# Crystals of space group Amm2, with calculated formation energies

For 8 crystals of space group Amm2, the formation energies were calculated with PBEsol in VASP and collected in the table below. The mean atomic mass came from the formula alone and needed no calculation.

| crystal | formation energy (eV/atom) | mean atomic mass (u) |
|---|---|---|
| Sr2Zn5Pt5 | -0.60 | 123 |
| GaIn5N6 | 0.04 | 61 |
| Ti10SiGe5 | -0.78 | 54 |
| In4SiSnO10 | -1.81 | 48 |
| Li4Cu4As3P | -0.40 | 45 |
| Y3Sc6GaN10 | -1.75 | 37 |
| Ga4SiSnO10 | -2.01 | 37 |
| Al4SiSnO10 | -2.75 | 26 |

GaIn5N6 showed the highest formation energy in the table (0.04 eV/atom), while the lowest formation energy, -2.75 eV/atom, was found for Al4SiSnO10. Crystals with a higher mean atomic mass tended to have a higher formation energy as well. An exception was Ti10SiGe5: its mean atomic mass of 54 u was higher than the 45 u of Li4Cu4As3P, yet its formation energy, -0.78 eV/atom, was lower than that of Li4Cu4As3P, -0.40 eV/atom. The 3 crystals that contain oxygen had a mean formation energy of -2.19 eV/atom, the others a mean of -0.70 eV/atom.